### Data on lutetium-doped crystals: maximum atomic spin moment, change in volume per atom and distance to the site's neighbours

This table collects calculated maximum atomic spin moment, change in volume per atom and distance to the site's neighbours for 8 lutetium-doped crystals, obtained with PBEsol as implemented in VASP.

\begin{tabular}{lrrrrr}
\hline
crystal & crystal structure & defect & max. spin moment of an atom (μB) & change in volume (\%) & mean distance to neighbours (Å) \\
\hline
Ba2HfO4 & I4/mmm & Lu-doped, cell of 35 atoms & 0.18 & 1.1 & 2.161 \\
ScCo2Sn & Heusler & Lu-doped, cell of 32 atoms & 0.62 & 0.9 & 2.691 \\
ZrO2 & P4\_2/nmc & Lu-doped, cell of 24 atoms & 0.05 & 0.9 & 2.233 \\
Zr3GeO8 & I-42m & Lu-doped, cell of 24 atoms & 0.09 & 1.6 & 2.162 \\
BaO2 & I4/mmm & Lu-doped, cell of 24 atoms & 0.43 & -1.6 & 2.525 \\
Sr2NiTeO6 & I4/m & Lu-doped, cell of 30 atoms & 1.40 & 0.0 & 2.489 \\
CaPdF6 & R-3 & Lu-doped, cell of 32 atoms & 0.21 & 1.1 & 2.136 \\
GdYPt2Bi2 & R3m & Lu-doped, cell of 24 atoms & 6.82 & -0.5 & 2.848 \\
\hline
\end{tabular}

Across the table, distance to the site's neighbours and change in volume per atom tend to move in opposite directions: where the distance to the site's neighbours is larger, the change in volume per atom is mostly smaller. For Lu-doped ScCo2Sn and Lu-doped Sr2NiTeO6, the tendency is reversed. Although Lu-doped ScCo2Sn has the larger distance to the site's neighbours (2.691 Å against 2.489 Å), its change in volume per atom of 0.9 % is larger than that of Lu-doped Sr2NiTeO6, 0.0 %. For change in volume per atom, the extremes are Lu-doped Zr3GeO8 with 1.6 % and Lu-doped BaO2 with -1.6 %.